### Table: elastic constant C12, minimum optical phonon frequency and elastic constant C11 of crystals that contain phosphorus

Calculations with r2SCAN+D3(BJ) in GPAW 26.7.0 gave the elastic constant C12, minimum optical phonon frequency and elastic constant C11 listed here. The table holds 7 crystals that contain phosphorus.

```
crystal    structure  C12 (GPa)  min. optical phonon at Γ (cm⁻¹)  C11 (GPa)
NaHgP         P6_3mc      43.84                            22.04      100.5
PI3             P6_3       3.94                            29.86       17.0
InP         wurtzite      52.57                            53.57      120.8
AlGaInP3        P3m1      52.54                            60.36      152.1
Al3BAs2P2       P3m1      56.22                            70.89      164.4
GaP         wurtzite      60.69                            79.10      174.7
GaBP2          P-4m2      35.12                           175.41      245.7
```

- GaBP2 has the highest minimum optical phonon frequency, at 175.41 cm⁻¹. NaHgP has the lowest, at 22.04 cm⁻¹.
- Compare minimum optical phonon frequency and elastic constant C11. In most cases, the crystal with the higher minimum optical phonon frequency also has the higher elastic constant C11.
- Compare PI3 with NaHgP. PI3 has the higher minimum optical phonon frequency: 29.86 cm⁻¹ against 22.04 cm⁻¹. Its elastic constant C11 is lower, though: 17.0 GPa against 100.5 GPa.
- Split the table in two. The 3 crystals that contain gallium have a mean minimum optical phonon frequency of 104.96 cm⁻¹. The rest have a mean of 44.09 cm⁻¹.